Below are the maximum shift of a host atom, outward shift of the neighbours and density of states near the Fermi level of 11 point defects in crystals that contain barium. None of these values is measured: each was calculated with r2SCAN, using the unnamed plane-wave code.

| crystal | crystal structure | defect | max. shift of a host atom (Å) | mean outward shift of neighbours (Å) | DOS within 0.4 eV of the Fermi level (states/eV per atom) |
|---|---|---|---|---|---|
| Ba3Ti2TaO9 | P4/mmm | Ta-on-Ti antisite, cell of 30 atoms | 0.07 | -0.01 | 0.221 |
| Ba2SrSi6 | P-1 | Sr vacancy, cell of 35 atoms | 0.11 | 0.00 | 0.294 |
| RbKBa6 | P-6m2 | Rb-on-Ba antisite (site 1 of 2), cell of 24 atoms | 0.14 | 0.04 | 1.511 |
| Ba2NbFeO6 | P4/mmm | O vacancy (next to 1 Fe and 1 Nb), cell of 29 atoms | 0.16 | 0.01 | 0.165 |
| BaSc4Si3 | P4/mmm | Si vacancy (5-fold site), cell of 31 atoms | 0.19 | 0.10 | 0.705 |
| Ba2IrO4 | I4/mmm | O vacancy (next to 2 Ir), cell of 34 atoms | 0.21 | -0.16 | 0.486 |
| Ba2YCu3O8 | P4/mmm | Cu vacancy (6-fold site), cell of 27 atoms | 0.28 | 0.17 | 0.602 |
| Ba3TiTa2O9 | P-3m1 | Ta vacancy, cell of 44 atoms | 0.28 | 0.25 | 0.150 |
| BaNb2PbO6 | P4/mmm | Ba vacancy, cell of 39 atoms | 0.30 | 0.05 | 0.251 |
| BaZnSnSb2 | Cmc2_1 | Sn-on-Zn antisite, cell of 30 atoms | 0.36 | 0.20 | 0.211 |
| BaSi2 | CdI2 type | Ba-on-Si antisite, cell of 54 atoms | 0.40 | 0.21 | 0.325 |

There is a general tendency for the outward shift of the neighbours to rise with the maximum shift of a host atom: a larger maximum shift of a host atom mostly goes with a larger outward shift of the neighbours. The O vacancy in Ba2IrO4 and the Rb-on-Ba antisite in RbKBa6 go against this tendency. The maximum shift of a host atom is larger for the O vacancy in Ba2IrO4 (0.21 Å) than for the Rb-on-Ba antisite in RbKBa6 (0.14 Å), whereas the outward shift of the neighbours of the O vacancy in Ba2IrO4, -0.16 Å, is smaller than that of the Rb-on-Ba antisite in RbKBa6, 0.04 Å. Another pair that breaks the pattern is the Sn-on-Zn antisite in BaZnSnSb2 and the Ta vacancy in Ba3TiTa2O9. Although the Sn-on-Zn antisite in BaZnSnSb2 has the larger maximum shift of a host atom, at 0.36 Å compared with 0.28 Å, its outward shift of the neighbours of 0.20 Å is smaller than that of the Ta vacancy in Ba3TiTa2O9, which is 0.25 Å. The maximum shift of a host atom ranges from 0.07 Å for the Ta-on-Ti antisite in Ba3Ti2TaO9 to 0.40 Å for the Ba-on-Si antisite in BaSi2.